**Point defects in crystals that contain cadmium, calculated maximum gap near the Fermi level and maximum shift of a host atom**

The table lists maximum gap near the Fermi level and maximum shift of a host atom for 11 point defects in crystals that contain cadmium. All values were calculated with PBE in Quantum ESPRESSO 7.5.

```
crystal     crystal structure                                                                      defect  max. gap near the Fermi level (eV)  max. shift of a host atom (Å)
ZnCdSeS                  P3m1  S-on-Se antisite, +1% biaxial strain in the (0001) plane, cell of 36 atoms                                1.07                           0.09
ZnCdSe2                Pmc2_1                                           Cd interstitial, cell of 33 atoms                                0.45                           0.18
Cd2SeS                     Cm                                           Cu interstitial, cell of 25 atoms                                0.39                           0.19
CdO               zinc blende                                                 O vacancy, cell of 31 atoms                                1.01                           0.21
CdF2                 fluorite                                                Cd vacancy, cell of 23 atoms                                3.33                           0.22
Zn3CdO4                  P3m1                                         Zn-on-Cd antisite, cell of 32 atoms                                0.33                           0.23
Zn3Cd2SeS4                R3m                  Zn-on-Cd antisite (next to 3 S and 1 Se), cell of 30 atoms                                0.66                           0.23
Cd4Te2SeS                P3m1                                 Cd vacancy (next to 4 Te), cell of 31 atoms                                0.25                           0.29
CdTe                 wurtzite                                            H interstitial, cell of 37 atoms                                0.57                           0.57
Zn2Cd3SeS4                R3m                                   S vacancy (site 3 of 4), cell of 29 atoms                                1.03                           0.75
CdSiN2                    R3m                                           Si interstitial, cell of 29 atoms                                0.66                           0.94
```

Knowing the maximum gap near the Fermi level of a crystal here says little about its maximum shift of a host atom.